# Results for crystals of space group I-4m2 that contain sulfur: lattice parameter a, effective electron mass and minimum direct gap

Here you'll find 9 crystals of space group I-4m2 that contain sulfur. For each, the lattice parameter a, effective electron mass and minimum direct gap were calculated with PBEsol+D3 in SIESTA.

\begin{tabular}{lrrr}
\hline
crystal & a (Å) & electron mass (mₑ) & minimum direct gap (eV) \\
\hline
Mg3Te2S & 4.3904 & 0.2 & 2.266 \\
Zn3SeS2 & 3.8120 & 0.2 & 2.082 \\
Cd2PbS3 & 4.2145 & 0.3 & 1.332 \\
Zn3Te2S & 4.1094 & 0.1 & 1.317 \\
Mg2HgSe2S & 4.2227 & 0.1 & 1.274 \\
Cd3SeS2 & 4.1298 & 0.1 & 1.025 \\
Cd3Te2S & 4.4037 & 0.1 & 0.730 \\
Cd5TeSe2S2 & 4.2599 & 0.1 & 0.636 \\
Zn2HgSe2S & 4.0001 & 0.1 & 0.613 \\
\hline
\end{tabular}

In most cases, the crystals with a larger minimum direct gap also show a larger effective electron mass. Mg3Te2S and Cd2PbS3 go against the trend. With 2.266 eV against 1.332 eV, Mg3Te2S has the larger minimum direct gap, yet its effective electron mass of 0.2 mₑ is smaller than the 0.3 mₑ of Cd2PbS3. At 2.266 eV, the minimum direct gap of Mg3Te2S is the largest minimum direct gap here. The smallest minimum direct gap is that of Zn2HgSe2S, at 0.613 eV.